Effective electron mass, formation energy, minimum direct gap and effective hole mass of crystals that contain cadmium

The following 7 crystals that contain cadmium are listed with their effective electron mass, formation energy, minimum direct gap and effective hole mass, as calculated with PBEsol in the unnamed program.

| crystal | electron mass (mₑ) | formation energy (eV/atom) | minimum direct gap (eV) | hole mass (mₑ) |
|---|---|---|---|---|
| Zn7CdO8 (Amm2) | 0.1 | -1.39 | 0.39 | 0.266 |
| SrLi2CdSb2 (Pmc2_1) | 0.1 | -0.66 | 0.42 | 0.236 |
| GaInCdO4 (R3m) | 0.1 | -1.55 | 0.67 | 1.335 |
| Mg3Zn2CdSe6 (P31m) | 0.1 | -0.92 | 1.49 | 0.328 |
| Li4Cd2GeSnS8 (Pm) | 0.3 | -0.87 | 2.07 | 0.753 |
| Ta2ZnCdO7 (Imma) | 0.3 | -2.24 | 2.10 | 1.270 |
| Mg5Cd2O7 (C2/m) | 0.3 | -2.21 | 2.40 | 1.477 |

There is a tendency for the effective hole mass to be smaller where the formation energy is higher. One counterexample is Li4Cd2GeSnS8, whose formation energy of -0.87 eV/atom is higher than that of Zn7CdO8 (-1.39 eV/atom), although its effective hole mass, 0.753 mₑ, is larger than the 0.266 mₑ of Zn7CdO8. The formation energy ranges from -2.24 eV/atom for Ta2ZnCdO7 to -0.66 eV/atom for SrLi2CdSb2. Of the crystals listed, 4 contain oxygen. Their mean formation energy is -1.85 eV/atom, while that of the others is -0.82 eV/atom.